### Crystals of space group I-4m2: bulk modulus, minimum optical phonon frequency and minimum direct gap

Here we compare 11 crystals of space group I-4m2 by their bulk modulus, minimum optical phonon frequency and minimum direct gap. Every value comes from a PBE calculation in Quantum ESPRESSO 7.5.

| crystal | bulk modulus (GPa) | min. optical phonon at Γ (cm⁻¹) | minimum direct gap (eV) |
|---|---|---|---|
| Al2GaSbAs2 | 57.9 | 67 | 0.76 |
| LuTaO4 | 166.5 | 35 | 3.13 |
| AlGa2As2P | 68.0 | 81 | 1.08 |
| Si4SnC5 | 191.5 | 140 | 1.24 |
| Al2GaAs2P | 69.9 | 82 | 1.30 |
| Si5Sn | 75.8 | 85 | 0.31 |
| Sc2AlN3 | 153.2 | 177 | 2.42 |
| Cd5Te2S3 | 45.5 | 28 | 0.41 |
| Si4GeC5 | 204.8 | 183 | 1.59 |
| Al3As2P | 72.2 | 92 | 1.84 |
| AlGa2P3 | 78.8 | 97 | 1.79 |

Si4GeC5 has the highest bulk modulus in the table, 204.8 GPa, while Cd5Te2S3 has the lowest, 45.5 GPa. Where the bulk modulus is higher, the minimum optical phonon frequency tends to be higher too.

Compare LuTaO4 with Al3As2P. The bulk modulus is higher for LuTaO4, 166.5 GPa against 72.2 GPa, and still the minimum optical phonon frequency of LuTaO4 is lower: 35 cm⁻¹ against 92 cm⁻¹. Among the crystals, 3 contain silicon. Their mean bulk modulus is 157.4 GPa, against 89.0 GPa for all the others.